### Calculated minimum optical phonon frequency, band gap and mean nearest-neighbour distance of crystals that contain zinc

We calculated the minimum optical phonon frequency, band gap and mean nearest-neighbour distance of 7 crystals that contain zinc using PBE+D4 as implemented in CP2K, and the results are collected in the following table. Unlike the other columns, the mean atomic mass was obtained from the formula rather than from the calculations.

```
crystal          min. optical phonon at Γ (cm⁻¹)  mean atomic mass (u)  band gap (eV)  mean nearest-neighbour distance (Å)
ZnCdSeS (P3m1)                              70.6                  72.2           1.16                                 2.42
ZnCdO2 (R3m)                                54.7                  52.4           0.00                                 2.04
ZnO (P4_2/mnm)                              41.0                  40.7           0.77                                 1.96
Zn3CdS4 (Amm2)                             -28.2                  54.6           1.76                                 2.35
Zn3CdSe4 (Amm2)                            -42.8                  78.1           1.02                                 2.47
HgZnTe2 (P-4m2)                            -98.4                 130.3           0.22                                 2.71
KZnP (P6_3/mmc)                           -126.1                  45.2           0.95                                 2.72
```

The minimum optical phonon frequency tends to decrease as the mean nearest-neighbour distance increases, so that crystals whose mean nearest-neighbour distance is larger mostly show a lower minimum optical phonon frequency. This trend does not hold for every pair, however. Of ZnCdSeS and ZnO, ZnCdSeS has the larger mean nearest-neighbour distance (2.42 Å against 1.96 Å), yet its minimum optical phonon frequency (70.6 cm⁻¹) is higher than that of ZnO (41.0 cm⁻¹). The highest minimum optical phonon frequency in the table is found for ZnCdSeS, at 70.6 cm⁻¹, and the lowest for KZnP, at -126.1 cm⁻¹.

Following common practice, imaginary phonon frequencies appear in the table with a negative sign. A structure with such a mode is not stable in the form in which it was computed.